Calculations with PET-MAD-S 1.6 in UPET gave Young's modulus and bulk modulus for 9 crystals that contain nitrogen, as tabulated below.

| crystal | Young's modulus (GPa) | bulk modulus (GPa) |
|---|---|---|
| TaNbN2 (C2) | 425.5 | 270 |
| TaNb4C3N2 (Amm2) | 344.5 | 248 |
| HfTi2NbN4 (P2/m) | 331.9 | 245 |
| Si3N4 (P6_3/m) | 313.8 | 237 |
| Al2Ga3InN6 (Pm) | 265.7 | 188 |
| Al4PN3 (P-43m) | 253.0 | 169 |
| Y6AlInN8 (C2/m) | 234.3 | 159 |
| Ga2PN (P3m1) | 158.2 | 117 |
| Sn2BrNF4 (Pmmm) | 74.7 | 73 |

Sorted by Young's modulus, the crystals stand in exactly the same order as sorted by bulk modulus. The 3 entries that contain niobium have an average Young's modulus of 367.3 GPa, compared with 216.6 GPa for all other entries. Young's modulus is highest for TaNbN2 (425.5 GPa) and lowest for Sn2BrNF4 (74.7 GPa).